**Notes on formation energy, density and mean nearest-neighbour distance of crystals of space group P-43m**

I ran MACE-MPA-0 calculations in MACE for 7 crystals of space group P-43m and collected their formation energy, density and mean nearest-neighbour distance in the table below. Unlike the other columns, the mean atomic mass follows directly from the formula.

```json
[
  {"crystal": "K7LiO4", "formation energy (eV/atom)": -1.0941, "mean atomic mass (u)": 29, "density (g/cm³)": 2.2, "mean nearest-neighbour distance (Å)": 2.7204},
  {"crystal": "AlB3As4", "formation energy (eV/atom)": 0.0774, "mean atomic mass (u)": 45, "density (g/cm³)": 4.7, "mean nearest-neighbour distance (Å)": 2.1597},
  {"crystal": "Co4CuSi7", "formation energy (eV/atom)": -0.3769, "mean atomic mass (u)": 41, "density (g/cm³)": 5.3, "mean nearest-neighbour distance (Å)": 2.3142},
  {"crystal": "Mg3Pd3As4", "formation energy (eV/atom)": -0.3168, "mean atomic mass (u)": 69, "density (g/cm³)": 5.3, "mean nearest-neighbour distance (Å)": 2.5711},
  {"crystal": "TiGe3O8", "formation energy (eV/atom)": -1.6875, "mean atomic mass (u)": 33, "density (g/cm³)": 5.8, "mean nearest-neighbour distance (Å)": 1.9601},
  {"crystal": "Co4N", "formation energy (eV/atom)": 0.2852, "mean atomic mass (u)": 50, "density (g/cm³)": 7.8, "mean nearest-neighbour distance (Å)": 1.7516},
  {"crystal": "Ta3SiC4", "formation energy (eV/atom)": 0.0446, "mean atomic mass (u)": 77, "density (g/cm³)": 10.0, "mean nearest-neighbour distance (Å)": 1.9462}
]
```

Sorting by mean nearest-neighbour distance roughly reverses the order by density, since larger mean nearest-neighbour distances tend to come with lower densities. One pair that does not fit is Mg3Pd3As4 (mean nearest-neighbour distance 2.5711 Å, density 5.3 g/cm³) and AlB3As4 (mean nearest-neighbour distance 2.1597 Å, density 4.7 g/cm³). The mean nearest-neighbour distance of Mg3Pd3As4 is larger, and still its density is higher.